The data set covers 11 sheets that contain molybdenum. For each of them it gives the layer spacing and mean nearest-neighbour distance, calculated with r2SCAN+rVV10 using the unnamed code.

```
crystal                         form  layer spacing (Å)  mean nearest-neighbour distance (Å)
V2MoO8                      2 layers              4.305                               1.7116
MoS2                        5 layers              6.206                               2.4034
MoTeS     parallel, Te over a hollow              6.611                               2.5210
MoTe2                       3 layers              7.101                               2.7201
MoTe4Br                     2 layers              6.671                               2.7552
TaWMoS6                     2 layers              6.096                               2.4107
WMoSe4                      2 layers              6.576                               2.5263
TiPdMoS6                    3 layers              5.756                               2.3791
MoSeS                       5 layers              6.398                               2.4416
MoSe2                       3 layers              6.570                               2.5271
TaMoSe4                     5 layers              6.431                               2.5521
```

On the whole, mean nearest-neighbour distance follows layer spacing: where the layer spacing is larger, the mean nearest-neighbour distance tends to be larger. Not every pair follows this. MoTeS has a larger layer spacing than TaMoSe4, 6.611 Å against 6.431 Å, yet its mean nearest-neighbour distance is smaller: 2.5210 Å against 2.5521 Å.